## Table of elastic constant C11, shear modulus and longitudinal speed of sound for crystals of two elements

We calculated the elastic constant C11, shear modulus and longitudinal speed of sound of 12 crystals of two elements with PBEsol in Quantum ESPRESSO 7.5. The table reports the results.

```
crystal              C11 (GPa)  shear modulus (GPa)  longitudinal speed of sound (km/s)
LiPt2 (cubic Laves)     228.29                 81.2                                 4.5
BaS3 (P-42_1m)           66.31                 25.6                                 4.3
SiGe (P-6m2)            167.27                 56.3                                 6.3
SrCd (CsCl type)         44.48                 17.8                                 3.1
SrS (rock salt)         122.90                 34.6                                 5.2
ZnSe (wurtzite)         104.75                 28.0                                 4.4
NiCu2 (fluorite)        141.51                  7.1                                 4.3
NbZn3 (Cu3Au type)      223.62                 82.8                                 5.5
ZrRh3 (Cu3Au type)      350.21                124.4                                 6.0
FeS2 (Pa-3)             457.78                153.1                                 8.6
ScB2 (P6/mmm)           513.40                203.2                                11.2
CdSe (wurtzite)          72.92                 14.9                                 3.6
```

The shear modulus is highest for ScB2 (203.2 GPa). It is lowest for NiCu2 (7.1 GPa). Where the shear modulus is higher, the longitudinal speed of sound is usually higher too. SrCd and NiCu2 form an exception. The shear modulus of SrCd (17.8 GPa) is higher than that of NiCu2 (7.1 GPa). Even so, the longitudinal speed of sound of SrCd (3.1 km/s) is lower than that of NiCu2 (4.3 km/s).